**Density and volume per atom, computed for crystals of space group P6/mmm**

This table covers 16 crystals of space group P6/mmm. Their density and volume per atom were calculated with PBE using VASP. Compared with measurements, PBE usually gives slightly larger volumes and therefore slightly lower densities.

```json
[
  {"crystal": "CuOs2", "density (g/cm³)": 17.17, "volume per atom (Å³)": 14.31},
  {"crystal": "YPt3F2", "density (g/cm³)": 11.67, "volume per atom (Å³)": 16.89},
  {"crystal": "Y2Ir", "density (g/cm³)": 9.64, "volume per atom (Å³)": 21.25},
  {"crystal": "LaLu2N3", "density (g/cm³)": 9.32, "volume per atom (Å³)": 15.76},
  {"crystal": "CoSn", "density (g/cm³)": 8.62, "volume per atom (Å³)": 17.12},
  {"crystal": "Bi2Te", "density (g/cm³)": 5.68, "volume per atom (Å³)": 53.13},
  {"crystal": "Mo2Si5", "density (g/cm³)": 5.64, "volume per atom (Å³)": 13.97},
  {"crystal": "SiSbSe", "density (g/cm³)": 5.48, "volume per atom (Å³)": 23.13},
  {"crystal": "RbGa3Te2", "density (g/cm³)": 4.89, "volume per atom (Å³)": 31.12},
  {"crystal": "BiH2", "density (g/cm³)": 4.52, "volume per atom (Å³)": 25.82},
  {"crystal": "Ca4Au", "density (g/cm³)": 3.23, "volume per atom (Å³)": 36.78},
  {"crystal": "SiBr5", "density (g/cm³)": 2.95, "volume per atom (Å³)": 40.14},
  {"crystal": "Al3BP2", "density (g/cm³)": 2.36, "volume per atom (Å³)": 18.05},
  {"crystal": "Cs4Ti", "density (g/cm³)": 2.14, "volume per atom (Å³)": 89.78},
  {"crystal": "Mg2Ti2O3", "density (g/cm³)": 2.07, "volume per atom (Å³)": 22.03},
  {"crystal": "RbMg", "density (g/cm³)": 1.32, "volume per atom (Å³)": 69.08}
]
```

A higher density goes, on the whole, with a smaller volume per atom. Against the trend, Bi2Te combines a higher density than Al3BP2 (5.68 g/cm³ versus 2.36 g/cm³) with a larger volume per atom (53.13 Å³ versus 18.05 Å³). Although Bi2Te has the larger volume per atom, it is the denser of the two because its atoms are heavier on average: 181.9 u against 25.6 u for Al3BP2. Density is the mean atomic mass divided by the volume per atom, so the heavier atoms outweigh the extra room.